The table lists 6 point defects in crystals that contain arsenic. For each one it gives the maximum shift of a host atom and density of states near the Fermi level. All values were calculated with LDA in CP2K.

```
crystal	crystal structure	defect	max. shift of a host atom (Å)	DOS within 0.4 eV of the Fermi level (states/eV per atom)
CuAsS	Pnma	As vacancy, cell of 23 atoms	0.43	0.302
Sc2ZrAs2Se2	Pmmm	As vacancy (6-fold site), cell of 27 atoms	0.08	0.463
NaFeAs	P4/nmm	Fe vacancy, cell of 23 atoms	0.12	0.596
NiAs	NiAs type	Ni vacancy, cell of 31 atoms	0.11	0.563
In3AsPN	P3m1	P vacancy, cell of 23 atoms	0.91	0.223
As	R-3m	As vacancy, cell of 31 atoms	0.13	0.259
```

At the top for maximum shift of a host atom stands the P vacancy in In3AsPN, with 0.91 Å. At the bottom stands the As vacancy in Sc2ZrAs2Se2, with 0.08 Å. The maximum shift of a host atom and the density of states near the Fermi level tend to move in opposite directions. Where the maximum shift of a host atom is larger, the density of states near the Fermi level is usually lower. The Fe vacancy in NaFeAs and the As vacancy in Sc2ZrAs2Se2 go against the trend. The maximum shift of a host atom is 0.12 Å for the Fe vacancy in NaFeAs and 0.08 Å for the As vacancy in Sc2ZrAs2Se2. But the density of states near the Fermi level is 0.596 states/eV per atom for the Fe vacancy in NaFeAs and 0.463 states/eV per atom for the As vacancy in Sc2ZrAs2Se2, so it is higher for the Fe vacancy in NaFeAs.